Films that contain aluminium, calculated ionisation energy, electron affinity and minimum direct gap

The table lists ionisation energy, electron affinity and minimum direct gap for 6 films that contain aluminium, calculated with PBE in GPAW. The crystal structures were relaxed beforehand with PBEsol.

| crystal | crystal structure | film | ionisation energy (eV) | electron affinity (eV) | minimum direct gap (eV) |
|---|---|---|---|---|---|
| Al2Ga2AsP2Cl3(100) | – | 10 Å, As at the surface | 5.34 | 4.0 | 1.543 |
| GaAlP2(11-20) | R3m | 7.7 Å | 5.51 | 4.2 | 1.700 |
| AlGa2Sb3(010) | Imm2 | 19.5 Å | 4.43 | 3.9 | 0.946 |
| AlAs(110) | zinc blende | 10.0 Å | 5.20 | 4.4 | 1.274 |
| AlP(110) | zinc blende | 11.6 Å | 5.62 | 4.4 | 1.698 |
| AlIn2Sb3(11-20) | P3m1 | 9.1 Å | 4.52 | 3.7 | 1.145 |

In most cases, the minimum direct gap increases as the ionisation energy does. One exception is AlP(110) compared with GaAlP2(11-20): its ionisation energy is higher (5.62 eV against 5.51 eV), but its minimum direct gap is smaller (1.698 eV against 1.700 eV).